Volume per atom and density for a set of crystals of two elements

Listed below are the volume per atom and density of 9 crystals of two elements, as calculated in GPAW with RPBE. The column for the mean atomic mass is derived from the formula of each crystal rather than from the calculations. With RPBE, the volumes usually come out slightly too large, and the densities correspondingly slightly too low.

```
crystal     structure  volume per atom (Å³)  mean atomic mass (u)  density (g/cm³)
BeS       zinc blende                  14.9                  20.5              2.3
CaCl2          rutile                  30.9                  37.0              2.0
NbB2           P6/mmm                   9.4                  38.2              6.8
ScGe             Cmcm                  19.8                  58.8              4.9
SnS              Cmmm                  24.8                  75.4              5.0
CuI       zinc blende                  29.9                  95.2              5.3
WC            WC type                  10.7                  97.9             15.3
PdTe2       CdI2 type                  26.0                 120.5              7.7
In2Au    antifluorite                  26.0                 142.2              9.1
```

- Crystals with a higher density tend to have a higher mean atomic mass as well, although the relation is not strict.
- NbB2 departs from this tendency: its density is higher than that of SnS (6.8 g/cm³ against 5.0 g/cm³), yet its mean atomic mass is lower (38.2 u against 75.4 u).
- Since density is the mean atomic mass divided by the volume per atom, heavier atoms can be offset by a larger volume. This is the case for SnS, whose volume per atom of 24.8 Å³ exceeds the 9.4 Å³ of NbB2, so that SnS is the less dense crystal.
- The highest density in the table belongs to WC, at 15.3 g/cm³, while the lowest is that of CaCl2, at 2.0 g/cm³.